For 12 crystals that contain fluorine the calculated formation energy and band gap are given below. The calculations used PBE and were run in VASP 6.6.1. With PBE, calculated band gaps tend to come out smaller than the measured values.

```
crystal       structure  formation energy (eV/atom)  band gap (eV)
Ag2BrF             R-3m                      -0.665          0.000
AgF           rock salt                      -0.949          0.000
Ca2Ru2N3F3         Fmm2                      -1.267          0.000
Ba2Cd2BiAsF2     P2_1/m                      -1.775          0.397
Cs2CuPdF6         Fm-3m                      -1.929          0.000
K2AgF4             C2/m                      -2.054          0.000
K2ClF            P4/mmm                      -2.257          4.956
Rb2RuF6           P-3m1                      -2.342          0.000
HfGe3F10           Pmmm                      -2.435          2.710
BaMgBr2F2            Cm                      -2.798          4.158
Cs3TiF7          P4/mbm                      -3.171          3.062
YScF6             P-3m1                      -3.951          5.701
```

The highest formation energy in the table belongs to Ag2BrF (-0.665 eV/atom), the lowest to YScF6 (-3.951 eV/atom). In most pairs of crystals, the one with the larger band gap has the lower formation energy. For Ba2Cd2BiAsF2 and Rb2RuF6 the order is different: Ba2Cd2BiAsF2 has the larger band gap (0.397 eV versus 0.000 eV), while its formation energy (-1.775 eV/atom) is higher than that of Rb2RuF6 (-2.342 eV/atom). The 3 crystals that contain silver have a mean formation energy of -1.223 eV/atom, the others one of -2.436 eV/atom.